Computed minimum direct gap and mean nearest-neighbour distance of crystals of space group P6_3/mmc

Below are 18 crystals of space group P6_3/mmc. For each one, the table shows the minimum direct gap and mean nearest-neighbour distance that come out of our rev-vdW-DF2 calculations in CP2K 2026.2.

| crystal | minimum direct gap (eV) | mean nearest-neighbour distance (Å) |
|---|---|---|
| LiO | 2.0 | 1.81 |
| CuScO2 | 2.4 | 1.92 |
| ScN | 1.1 | 2.14 |
| KO | 2.2 | 2.15 |
| RbO | 2.2 | 2.23 |
| CsO | 2.2 | 2.33 |
| MoS2 | 1.7 | 2.42 |
| LiNbS2 | 1.6 | 2.52 |
| MoSe2 | 1.4 | 2.55 |
| WSe2 | 1.5 | 2.55 |
| InS | 0.5 | 2.56 |
| NaNbS2 | 1.4 | 2.59 |
| BaO | 2.2 | 2.65 |
| KNbS2 | 1.4 | 2.66 |
| InSe | 0.2 | 2.69 |
| MoTe2 | 1.0 | 2.76 |
| InTe | 0.2 | 2.85 |
| KCuTe | 0.5 | 2.93 |

If we compare any two crystals, the one with the larger minimum direct gap most often has the smaller mean nearest-neighbour distance. One exception shows up with BaO and ScN: BaO has the larger minimum direct gap (2.2 eV against 1.1 eV), and still its mean nearest-neighbour distance is larger, 2.65 Å against 2.14 Å. If we split the table, the 3 crystals that contain indium average 0.3 eV in minimum direct gap, while the rest average 1.7 eV.